# Formation energy, volume per atom, c-axis lattice thermal conductivity at 300 K and minimum optical phonon frequency for crystals that contain magnesium

I computed formation energy, volume per atom, c-axis lattice thermal conductivity at 300 K and minimum optical phonon frequency for 6 crystals that contain magnesium with PBEsol, using VASP 6.6.1. The results are in the table.

```
crystal	structure	formation energy (eV/atom)	volume per atom (Å³)	c-axis lattice thermal conductivity at 300 K (W/(m K))	min. optical phonon at Γ (cm⁻¹)
MgGeO3	R-3	-2.27	9.8	13.10	197
Ca2MgS3	P-3m1	-1.95	20.6	11.79	128
MgBeSe2	P3m1	-0.91	21.3	12.20	67
MgCd2Se3	I-4m2	-0.78	27.5	4.23	41
CsMgCl3	P6_3/mmc	-2.03	27.6	2.98	33
SrMg2Sb2	P-3m1	-0.76	29.7	6.15	75
```

The minimum optical phonon frequency ranges from 33 cm⁻¹ for CsMgCl3 to 197 cm⁻¹ for MgGeO3. The c-axis lattice thermal conductivity at 300 K and the minimum optical phonon frequency tend to rise together in this table. MgBeSe2 and Ca2MgS3 go against this. MgBeSe2 has the higher c-axis lattice thermal conductivity at 300 K (12.20 W/(m K) against 11.79 W/(m K)), yet its minimum optical phonon frequency is lower: 67 cm⁻¹ against 128 cm⁻¹.